We calculated the maximum zone-centre phonon frequency without LO shift, transverse speed of sound and shear modulus of 16 crystals of two elements using PET-OMat-S as implemented in UPET, and the results are collected in the following table.

<table>
<tr><th>crystal</th><th>structure</th><th>max. phonon at Γ, no LO shift (cm⁻¹)</th><th>transverse speed of sound (km/s)</th><th>shear modulus (GPa)</th></tr>
<tr><td>TaW6</td><td>R-3</td><td>195.29</td><td>2.55</td><td>121</td></tr>
<tr><td>ZrPd5</td><td>F-43m</td><td>330.82</td><td>2.39</td><td>59</td></tr>
<tr><td>Si13Ge</td><td>R3m</td><td>502.39</td><td>4.83</td><td>59</td></tr>
<tr><td>NbMo</td><td>Cmm2</td><td>235.07</td><td>2.48</td><td>57</td></tr>
<tr><td>Si9Sn</td><td>Imm2</td><td>493.49</td><td>4.31</td><td>53</td></tr>
<tr><td>NiGe</td><td>Pnma</td><td>263.37</td><td>2.52</td><td>51</td></tr>
<tr><td>Lu2O3</td><td>P-3m1</td><td>525.72</td><td>2.10</td><td>46</td></tr>
<tr><td>CoF2</td><td>rutile</td><td>473.78</td><td>2.86</td><td>36</td></tr>
<tr><td>Si5Sn3</td><td>Pmm2</td><td>425.75</td><td>2.93</td><td>34</td></tr>
<tr><td>BaS</td><td>rock salt</td><td>135.86</td><td>2.40</td><td>24</td></tr>
<tr><td>In2Au</td><td>antifluorite</td><td>113.66</td><td>1.55</td><td>23</td></tr>
<tr><td>MnAu5</td><td>Cmmm</td><td>158.25</td><td>1.14</td><td>21</td></tr>
<tr><td>Mg2Pb</td><td>antifluorite</td><td>194.13</td><td>2.00</td><td>21</td></tr>
<tr><td>Mg7Pd3</td><td>Im-3m</td><td>284.29</td><td>2.12</td><td>18</td></tr>
<tr><td>Sr3As2</td><td>R-3c</td><td>155.50</td><td>1.99</td><td>14</td></tr>
<tr><td>CuO</td><td>rock salt</td><td>302.11</td><td>1.21</td><td>10</td></tr>
</table>

A higher shear modulus is mostly found in crystals whose transverse speed of sound is also higher. This trend does not hold for every pair, however. Of Si5Sn3 and ZrPd5, Si5Sn3 has the higher transverse speed of sound (2.93 km/s against 2.39 km/s), yet its shear modulus (34 GPa) is lower than that of ZrPd5 (59 GPa). Among the crystals in the table, TaW6 has the highest shear modulus (121 GPa), whereas CuO has the lowest (10 GPa). The transverse speed of sound of TaW6 (2.55 km/s) is close to that of NiGe (2.52 km/s), yet the two differ markedly in shear modulus, with 121 GPa against 51 GPa.